# Log entry, crystals of space group Pm-3m: density and volume per atom

We ran MACE-MPA-0 calculations in MACE on 8 crystals of space group Pm-3m and collected their density and volume per atom in the table below. We list the mean atomic mass for reference only, since it comes from the formula and not from the calculations.

```
crystal	mean atomic mass (u)	density (g/cm³)	volume per atom (Å³)
Ba3SbN	109.55	5.362	33.925
Zn3PbSe4	89.90	6.716	22.230
Sr3SbN	79.73	4.686	28.253
Co3InN	61.13	8.982	11.301
Ca3SbN	51.20	3.685	23.074
Mn3GaC	49.31	7.090	11.548
Fe4N	47.48	7.316	10.776
Sc3GaN4	32.58	4.849	11.156
```

Crystals with a higher mean atomic mass tend to have a larger volume per atom as well, though this is a tendency and not a strict rule. For Zn3PbSe4 and Sr3SbN the rule breaks down. The mean atomic mass is 89.90 u for Zn3PbSe4 and 79.73 u for Sr3SbN, while the volume per atom is 22.230 Å³ for Zn3PbSe4 and 28.253 Å³ for Sr3SbN, so the volume per atom of Zn3PbSe4 is smaller.

Split the table in two: the 3 crystals that contain antimony average 28.417 Å³ in volume per atom, and the rest average 13.402 Å³. For Ca3SbN 23.074 Å³, Sr3SbN 28.253 Å³, Ba3SbN 33.925 Å³, where one element steps down its group, the volume per atom climbs steadily from one member to the next.